Using GPAW with WC, we calculated the density of states near the Fermi level and work function of 7 films that contain germanium, and the results are collected in the table. Prior to these calculations, PBEsol was used to relax the structures.

```
crystal       crystal structure    film  DOS within 0.2 eV of the Fermi level (states/eV per atom)  work function (eV)
FeGe(001)                 P2_13  11.5 Å                                                      0.976                4.48
TiSiGe(001)                C2/c   6.5 Å                                                      0.956                4.02
TiGe2(100)                 Fddd   6.2 Å                                                      0.860                4.05
WGe2(001)                I4/mmm   8.2 Å                                                      0.631                4.56
CoCuGe2(100)             Pmn2_1   8.7 Å                                                      0.589                4.65
NiPtGe2(100)             Pmn2_1   3.6 Å                                                      0.443                4.89
Pt2SiGe(010)             Pmc2_1  18.1 Å                                                      0.395                4.68
```

Density of states near the Fermi level and work function tend to move in opposite directions here: where the density of states near the Fermi level is higher, the work function is usually smaller. FeGe(001) and TiSiGe(001) run against this tendency: FeGe(001) has the higher density of states near the Fermi level of the two (0.976 states/eV per atom against 0.956 states/eV per atom), yet its work function is larger (4.48 eV against 4.02 eV). Among all entries, NiPtGe2(100) shows the largest work function (4.89 eV) and TiSiGe(001) the smallest (4.02 eV).